**Calculated volume per atom, density of states near the Fermi level and Fermi velocity of crystals of space group F-43m**

Using PBEsol in VASP 6.6.1, we calculated the volume per atom, density of states near the Fermi level and Fermi velocity of 10 crystals of space group F-43m, and the results are collected in the table below.

```json
[
  {"crystal": "InCd2Pd", "volume per atom (Å³)": 18.751, "DOS within 0.2 eV of the Fermi level (states/eV per atom)": 0.2, "mean Fermi velocity (×10⁵ m/s)": 11.98},
  {"crystal": "LiCdAuSn", "volume per atom (Å³)": 18.763, "DOS within 0.2 eV of the Fermi level (states/eV per atom)": 0.3, "mean Fermi velocity (×10⁵ m/s)": 10.15},
  {"crystal": "Li2TlAu", "volume per atom (Å³)": 17.423, "DOS within 0.2 eV of the Fermi level (states/eV per atom)": 0.3, "mean Fermi velocity (×10⁵ m/s)": 10.38},
  {"crystal": "LiAgPtSn", "volume per atom (Å³)": 16.332, "DOS within 0.2 eV of the Fermi level (states/eV per atom)": 0.3, "mean Fermi velocity (×10⁵ m/s)": 10.38},
  {"crystal": "AlNiCuAg", "volume per atom (Å³)": 13.032, "DOS within 0.2 eV of the Fermi level (states/eV per atom)": 0.4, "mean Fermi velocity (×10⁵ m/s)": 8.53},
  {"crystal": "NiAg2Sn", "volume per atom (Å³)": 16.132, "DOS within 0.2 eV of the Fermi level (states/eV per atom)": 0.4, "mean Fermi velocity (×10⁵ m/s)": 7.98},
  {"crystal": "CaLiPb2", "volume per atom (Å³)": 27.574, "DOS within 0.2 eV of the Fermi level (states/eV per atom)": 0.4, "mean Fermi velocity (×10⁵ m/s)": 6.15},
  {"crystal": "InNiPd2", "volume per atom (Å³)": 14.739, "DOS within 0.2 eV of the Fermi level (states/eV per atom)": 0.5, "mean Fermi velocity (×10⁵ m/s)": 5.08},
  {"crystal": "Mn2CoSb", "volume per atom (Å³)": 12.842, "DOS within 0.2 eV of the Fermi level (states/eV per atom)": 0.8, "mean Fermi velocity (×10⁵ m/s)": 1.27},
  {"crystal": "TiCoNiRu", "volume per atom (Å³)": 12.448, "DOS within 0.2 eV of the Fermi level (states/eV per atom)": 0.9, "mean Fermi velocity (×10⁵ m/s)": 1.57}
]
```

The volume per atom spans the range from 12.448 Å³ for TiCoNiRu to 27.574 Å³ for CaLiPb2. Where the density of states near the Fermi level is higher, the volume per atom is usually smaller. The comparison of CaLiPb2 with Li2TlAu goes against the trend. With 0.4 states/eV per atom to 0.3 states/eV per atom, CaLiPb2 has the higher density of states near the Fermi level, but with 27.574 Å³ to 17.423 Å³, its volume per atom is the larger of the two. The 4 crystals that contain lithium have a mean volume per atom of 20.023 Å³, against 14.657 Å³ for the rest.